Calculated band gap, bulk modulus and volume per atom of crystals with the rock-salt structure

The values in the table are not measured but calculated: band gap, bulk modulus and volume per atom for 6 crystals with the rock-salt structure, obtained with r2SCAN+D3(BJ)-ATM in the unnamed plane-wave code. Keep in mind that the mean atomic mass needs no calculation of this kind, since the formula alone fixes it.

```
crystal  mean atomic mass (u)  band gap (eV)  bulk modulus (GPa)  volume per atom (Å³)
ZrC                        52           0.00              234.79                 12.99
ZrN                        53           0.00              268.99                 11.98
SiSn                       73           0.00               76.40                 21.84
MgTe                       76           1.01               52.00                 25.88
TaC                        96           0.00              345.95                 11.05
InSe                       97           0.00               60.43                 24.82
```

The order by volume per atom is the order by bulk modulus turned upside down. The largest volume per atom in the table is that of MgTe, at 25.88 Å³. At the other end stands TaC, with 11.05 Å³.